### Calculated densities of states near the Fermi level of crystals that contain antimony

Using PBEsol in FLEUR MaX-R8.1, we calculated the densities of states near the Fermi level of 13 crystals that contain antimony, and the results are collected in the table below. The crystal structures had already been relaxed with r2SCAN before these calculations were made. The mean atomic mass needs no calculation of this kind, as it follows from the formula alone.

```
crystal             DOS within 0.2 eV of the Fermi level (states/eV per atom)  mean atomic mass (u)
CuSbS2 (R3m)                                                            0.558                    62
GaCu6Sb (Pmm2)                                                          0.272                    72
Y3Sc3FeSb2 (Amm2)                                                       1.037                    78
Ga2SbAs3 (P3m1)                                                         0.298                    81
Cu2SbBr (R-3m)                                                          0.343                    82
AlSb2As3 (I-4m2)                                                        0.313                    83
Li2AuSb (F-43m)                                                         0.085                    83
Y3Sb2S (P-3m1)                                                          0.297                    90
In3Sb2P (I4/mmm)                                                        0.594                   103
Cu2AuSb (F-43m)                                                         0.489                   111
InSb (P4/mmm)                                                           0.571                   118
SnSb (zinc blende)                                                      1.037                   120
BaSb2 (P2_1/m)                                                          0.160                   127
```

In this table, the mean atomic mass does not rise or fall in any consistent way with the density of states near the Fermi level.